Using CP2K with PBEsol, we calculated the Fermi velocity and degree of spin polarisation near the Fermi level of 6 crystals that contain nickel, and the results are collected in the table. Structures used here were relaxed beforehand with PBE. Values of mean atomic mass follow from the formula alone.

```
crystal   structure  mean Fermi velocity (×10⁵ m/s)  mean atomic mass (u)  degree of spin polarisation (%)
Fe2Ni         P-3m1                           2.740                 56.79                            73.26
Mn2ZnNi      P4/mmm                           3.694                 58.49                            42.10
Ni3Cu        I4/mmm                           2.143                 59.91                            70.86
MnFeNiPd       Pmmm                           3.305                 68.97                            58.47
Ni2Pd     CdI2 type                           2.554                 74.60                            77.55
NiPd        WC type                           2.024                 82.56                            83.15
```

- Fermi velocity and degree of spin polarisation near the Fermi level tend to move in opposite directions here: where the Fermi velocity is higher, the degree of spin polarisation near the Fermi level is usually lower.
- Fe2Ni and Ni3Cu run against this tendency: Fe2Ni has the higher Fermi velocity of the two (2.740 ×10⁵ m/s against 2.143 ×10⁵ m/s), yet its degree of spin polarisation near the Fermi level is higher (73.26 % against 70.86 %).
- NiPd has the highest degree of spin polarisation near the Fermi level in the table, at 83.15 %, and Mn2ZnNi the lowest, at 42.10 %.